On the volume per atom, minimum direct gap, density and effective hole mass of crystals of space group Cm

We consider here 13 crystals of space group Cm, whose volume per atom, minimum direct gap, density and effective hole mass were computed with PBEsol in VASP and are listed in the table that follows.

\begin{tabular}{lrrrr}
\hline
crystal & volume per atom (Å³) & minimum direct gap (eV) & density (g/cm³) & hole mass (mₑ) \\
\hline
MgZn5O6 & 11.857 & 1.041 & 5.22 & 0.578 \\
LaP3O8 & 12.162 & 4.248 & 4.09 & 1.774 \\
ScAl2Ga2InN6 & 12.168 & 2.123 & 4.97 & 1.411 \\
Zn5SeS4 & 19.834 & 1.809 & 4.47 & 0.351 \\
AlGa7As5P3 & 21.727 & 0.909 & 4.69 & 0.148 \\
Ga2InP3 & 21.759 & 1.054 & 4.42 & 0.234 \\
AlGaInP3 & 21.829 & 1.591 & 3.86 & 0.247 \\
Al6GaAs6P & 22.525 & 1.546 & 3.75 & 0.232 \\
Al5GaAs6 & 22.893 & 1.407 & 3.95 & 0.204 \\
AlGa3SbAs3 & 24.137 & 0.332 & 5.01 & 0.080 \\
Al3In3As4P2 & 24.511 & 0.877 & 4.44 & 0.162 \\
ZnCd3Se3S & 25.793 & 0.576 & 5.40 & 0.203 \\
Mg5PbSe4S2 & 26.583 & 1.953 & 3.69 & 0.756 \\
\hline
\end{tabular}

Taken as a whole, the table shows the effective hole mass increasing with the minimum direct gap, albeit not in every case. Compare Al6GaAs6P with MgZn5O6: the minimum direct gap is larger for Al6GaAs6P (1.546 eV, against 1.041 eV), whereas the effective hole mass is smaller (0.232 mₑ, against 0.578 mₑ). The minimum direct gap ranges from 0.332 eV for AlGa3SbAs3 to 4.248 eV for LaP3O8.